The following table holds calculated minimum direct gap, ionisation energy and electron affinity for 13 films that contain mercury. The calculations used PBEsol and were run in GPAW 26.7.0. Before these calculations, the structures were relaxed with r2SCAN.

<table>
<tr><th>crystal</th><th>crystal structure</th><th>film</th><th>minimum direct gap (eV)</th><th>ionisation energy (eV)</th><th>electron affinity (eV)</th></tr>
<tr><td>HgSe(10-10)</td><td>P3_121</td><td>13.5 Å</td><td>1.114</td><td>5.79</td><td>4.699</td></tr>
<tr><td>ZnHgS2(10-10)</td><td>P6_3mc</td><td>6.8 Å</td><td>0.982</td><td>5.64</td><td>4.653</td></tr>
<tr><td>ZnHg2Te3(010)</td><td>Imm2</td><td>20.6 Å</td><td>0.371</td><td>4.97</td><td>4.597</td></tr>
<tr><td>ZnHgTeSe(11-20)</td><td>P3m1</td><td>12.9 Å</td><td>0.693</td><td>5.29</td><td>4.595</td></tr>
<tr><td>HgP4(010)</td><td>P2_1/c</td><td>7.8 Å</td><td>0.654</td><td>4.82</td><td>4.398</td></tr>
<tr><td>HgGeS(11-20)</td><td>P3m1</td><td>5.3 Å</td><td>1.133</td><td>5.30</td><td>4.212</td></tr>
<tr><td>HgCdTe2(11-20)</td><td>R3m</td><td>9.4 Å</td><td>0.964</td><td>5.15</td><td>4.184</td></tr>
<tr><td>Hg3TeS2(11-20)</td><td>P3m1</td><td>4.4 Å</td><td>1.403</td><td>5.32</td><td>3.921</td></tr>
<tr><td>Hg2SeS(11-20)</td><td>P3m1</td><td>4.2 Å</td><td>1.483</td><td>5.40</td><td>3.912</td></tr>
<tr><td>MgCdHgTe3(010)</td><td>Imm2</td><td>6.9 Å</td><td>1.364</td><td>5.24</td><td>3.881</td></tr>
<tr><td>HgPbS2(11-20)</td><td>R3m</td><td>8.2 Å</td><td>1.563</td><td>5.18</td><td>3.849</td></tr>
<tr><td>Hg2TeS(11-20)</td><td>R3m</td><td>4.4 Å</td><td>1.424</td><td>5.24</td><td>3.838</td></tr>
<tr><td>ZnHgSeS(11-20)</td><td>R3m</td><td>4.0 Å</td><td>1.964</td><td>5.79</td><td>3.829</td></tr>
</table>

The electron affinity and the minimum direct gap mostly move in opposite directions: crystals with a larger electron affinity usually show a smaller minimum direct gap. The tendency does not hold for HgSe(10-10) and HgP4(010). Although HgSe(10-10) has a larger electron affinity (4.699 eV, compared with 4.398 eV), its minimum direct gap is larger: 1.114 eV against 0.654 eV.

Likewise, ZnHgS2(10-10) has the larger electron affinity when compared with ZnHgTeSe(11-20) (4.653 eV against 4.595 eV), but the minimum direct gap of ZnHgS2(10-10), 0.982 eV, is larger than that of ZnHgTeSe(11-20), 0.693 eV. The largest minimum direct gap in the table belongs to ZnHgSeS(11-20), the smallest minimum direct gap to ZnHg2Te3(010).